**Computed minimum direct gaps across crystals of space group P-6m2**

Using VASP with r2SCAN, we obtained the minimum direct gaps of 7 crystals of space group P-6m2, listed below. Structural relaxation was done separately, with r2SCAN+rVV10. The mean atomic mass is not a calculated result but follows directly from the formula.

| crystal | minimum direct gap (eV) | mean atomic mass (u) |
|---|---|---|
| GeSiC2 | 1.904 | 31.2 |
| Mo3SnS8 | 1.427 | 55.3 |
| SiSnC2 | 0.871 | 42.7 |
| BN | 5.139 | 12.4 |
| ZnPbSe2 | 0.570 | 107.6 |
| ZnSnSe2 | 0.768 | 85.5 |
| GaBN2 | 2.616 | 27.1 |

The mean atomic mass and the minimum direct gap broadly move in opposite directions: where the mean atomic mass is higher, the minimum direct gap is mostly smaller. An exception appears for Mo3SnS8 and SiSnC2, where Mo3SnS8 has the higher mean atomic mass (55.3 u against 42.7 u) but a larger minimum direct gap (1.427 eV against 0.871 eV). The minimum direct gap is largest for BN (5.139 eV) and smallest for ZnPbSe2 (0.570 eV).